We calculate the band gap and effective electron mass of 10 crystals of four elements with MS2 in GPAW and collect the values in the table below. All structures were relaxed with PBEsol before these calculations.

| crystal | structure | band gap (eV) | electron mass (mₑ) |
|---|---|---|---|
| Ga5InSb3P3 | Pm | 0.495 | 0.1 |
| Cs2SnI3Br3 | Fmm2 | 0.735 | 0.3 |
| AlGa4InN6 | Cm | 1.667 | 0.2 |
| Li2HgGeO4 | C222_1 | 1.745 | 0.4 |
| KLaTi2O6 | Fm-3m | 2.200 | 0.6 |
| Li2TaNbO6 | Fm-3m | 2.254 | 0.4 |
| HfGe2SnO8 | I-4m2 | 2.831 | 0.3 |
| KLi2CuO2 | I4mm | 2.943 | 1.0 |
| KNa2TlF6 | Fm-3m | 3.693 | 0.7 |
| Rb2KCrF6 | Fm-3m | 3.797 | 2.6 |

Of all entries, Rb2KCrF6 reaches the largest effective electron mass (2.6 mₑ), while Ga5InSb3P3 stays at the smallest (0.1 mₑ). In most pairs of crystals, the one with the larger effective electron mass also has the larger band gap. Compare Li2HgGeO4 with HfGe2SnO8: Li2HgGeO4 has the larger effective electron mass (0.4 mₑ versus 0.3 mₑ) but the smaller band gap (1.745 eV versus 2.831 eV). Averaged over the 4 crystals that contain potassium, the effective electron mass is 1.2 mₑ. The remaining crystals average 0.3 mₑ.